The following table contains density and volume per atom for 7 crystals of the Cu3Au type. The values were calculated with MACE 0.3.16 at the MACE-MPA-0 level. Mean atomic masses are obtained from the formulas alone and were not calculated.

| crystal | density (g/cm³) | mean atomic mass (u) | volume per atom (Å³) |
|---|---|---|---|
| MgPd3 | 8.984 | 85.9 | 15.875 |
| GaPd3 | 10.530 | 97.2 | 15.336 |
| PdRh3 | 11.931 | 103.8 | 14.445 |
| Ag3Ru | 10.322 | 106.2 | 17.080 |
| CuAu3 | 16.251 | 163.6 | 16.718 |
| CdAu3 | 15.667 | 175.8 | 18.636 |
| GdTl3 | 11.578 | 192.6 | 27.622 |

The volume per atom ranges from 14.445 Å³ for PdRh3 to 27.622 Å³ for GdTl3. Crystals with a higher mean atomic mass tend to have a larger volume per atom as well.

This tendency is not followed by PdRh3 and MgPd3. Although PdRh3 has the higher mean atomic mass (103.8 u against 85.9 u), its volume per atom is smaller (14.445 Å³ against 15.875 Å³). When the 3 crystals that contain palladium are taken separately, their mean volume per atom is 15.219 Å³, against 20.014 Å³ for all others.